**Ionisation energy and band gap for a set of sheets that contain oxygen**

The table lists the ionisation energy and band gap of 9 sheets that contain oxygen, calculated with r2SCAN+rVV10 in VASP.

| crystal | form | ionisation energy (eV) | band gap (eV) |
|---|---|---|---|
| Cs2O | single layer | 1.805 | 0.88 |
| CrH2O2 | 2 layers | 2.732 | 1.02 |
| SnPbO2 | 2 layers | 4.411 | 1.57 |
| Tl2O | 4 layers | 4.928 | 0.98 |
| GeO | 3 layers | 5.085 | 1.45 |
| TiGeO3 | single layer | 6.040 | 1.92 |
| SnPHO3 | 2 layers | 6.186 | 3.98 |
| CrClO | single layer | 6.469 | 1.55 |
| SnO2 | single layer | 8.800 | 3.44 |

A larger band gap is, for most entries, accompanied by a higher ionisation energy. The trend does not hold for SnPbO2 and GeO. Although the band gap of SnPbO2, 1.57 eV, is larger than that of GeO, 1.45 eV, the ionisation energy of SnPbO2 (4.411 eV) is lower than that of GeO (5.085 eV).